We ran LDA+U calculations in SIESTA on 13 crystals of three elements, and what you see in the table are the resulting effective electron mass and minimum direct gap. Before these calculations, the crystal structures had already been relaxed with PBEsol. The mean atomic mass column is just worked out from the formula of each crystal.

```
crystal,electron mass (mₑ),mean atomic mass (u),minimum direct gap (eV)
Si2CO6 (C222),0.8,18,6.095
MgSO4 (Cmcm),0.5,20,5.589
MgSiO3 (R32),0.4,20,5.299
CaSO4 (Cmcm),0.6,23,5.488
MnCO3 (R-3c),1.4,23,3.987
NiCO3 (R-3c),3.1,24,3.671
CoCO3 (R-3c),1.9,24,2.200
ZrTiO4 (I4_1md),1.0,34,2.755
CdSO4 (Cmcm),0.4,35,3.183
ZrGeO4 (P2/c),1.6,38,3.317
MgHfO3 (Cmce),0.6,50,3.432
HfGeO4 (Pmn2_1),0.4,53,1.872
TaSbO5 (I4mm),0.9,55,1.885
```

The minimum direct gap spans from 1.872 eV for HfGeO4 up to 6.095 eV for Si2CO6. If you sort by minimum direct gap, the mean atomic mass mostly goes down, so a larger minimum direct gap tends to come with a lower mean atomic mass. Against the trend, MgHfO3 has a larger minimum direct gap than CoCO3, 3.432 eV against 2.200 eV, and a mean atomic mass that is higher, 50 u against 24 u.